Here are maximum atomic spin moment and minimum direct gap for 6 crystals of space group R-3. None of these are measured. They were calculated with HSE06 in VASP 6.6.1. Geometry: relaxed with r2SCAN before the calculations shown here. Note on the mass column: it is taken from the formula, not from the calculations.

\begin{tabular}{lrrr}
\hline
crystal & max. spin moment of an atom (μB) & mean atomic mass (u) & minimum direct gap (eV) \\
\hline
MnSiO3 & 4.551 & 26.20 & 5.45 \\
TiMnO3 & 4.533 & 30.16 & 3.46 \\
CrGeO3 & 2.839 & 34.52 & 1.98 \\
MnGeO3 & 4.556 & 35.11 & 3.65 \\
ZrMnO3 & 4.574 & 38.83 & 4.58 \\
MnSnO3 & 4.572 & 44.33 & 2.45 \\
\hline
\end{tabular}

Mean atomic mass and maximum atomic spin moment tend to go together. Where the mean atomic mass is higher, the maximum atomic spin moment is usually larger too. The tendency does not hold for CrGeO3 and MnSiO3. The mean atomic mass is 34.52 u for CrGeO3 and 26.20 u for MnSiO3. The maximum atomic spin moment is 2.839 μB for CrGeO3 and 4.551 μB for MnSiO3, so smaller for CrGeO3.

Now a series with one element going down a group: MnSiO3 4.551 μB, MnGeO3 4.556 μB, MnSnO3 4.572 μB. The maximum atomic spin moment rises at each step. The maximum atomic spin moment ranges from 2.839 μB for CrGeO3 to 4.574 μB for ZrMnO3.